Calculations with r2SCAN in VASP 6.6.1 give the minimum direct gaps of the 10 crystals of space group Cm that contain nitrogen listed in the table below. The geometry of each crystal comes from an earlier relaxation with PBE, which is a different method from the one used here. One column stands apart: the mean atomic mass is fixed by the formula and is not a result of the calculations.

<table>
<tr><th>crystal</th><th>mean atomic mass (u)</th><th>minimum direct gap (eV)</th></tr>
<tr><td>NaAgN2O4</td><td>27.9</td><td>2.144</td></tr>
<tr><td>YAl2Ga2N5</td><td>35.2</td><td>2.350</td></tr>
<tr><td>Sc2AlIn2BN6</td><td>36.8</td><td>1.786</td></tr>
<tr><td>AlGa4N5</td><td>37.6</td><td>2.390</td></tr>
<tr><td>GaInBN3</td><td>39.6</td><td>1.580</td></tr>
<tr><td>In2B2PN3</td><td>40.5</td><td>0.221</td></tr>
<tr><td>AlGaInN3</td><td>42.3</td><td>1.553</td></tr>
<tr><td>AlGaIn2N4</td><td>47.8</td><td>1.118</td></tr>
<tr><td>Y2ScInN4</td><td>49.2</td><td>1.754</td></tr>
<tr><td>Ga2InN3</td><td>49.4</td><td>1.054</td></tr>
</table>

- The minimum direct gap spans a range from 0.221 eV for In2B2PN3 up to 2.390 eV for AlGa4N5.
- A higher mean atomic mass mostly goes together with a smaller minimum direct gap in this table, although some crystals depart from this.
- Compare Y2ScInN4 with In2B2PN3. The mean atomic mass is 49.2 u for Y2ScInN4 and 40.5 u for In2B2PN3, so that of Y2ScInN4 is higher. Even so, the minimum direct gap of Y2ScInN4, 1.754 eV, is larger than that of In2B2PN3, 0.221 eV.
- Among the 7 crystals that contain indium, the mean minimum direct gap is 1.295 eV. The remaining crystals have a mean of 2.295 eV.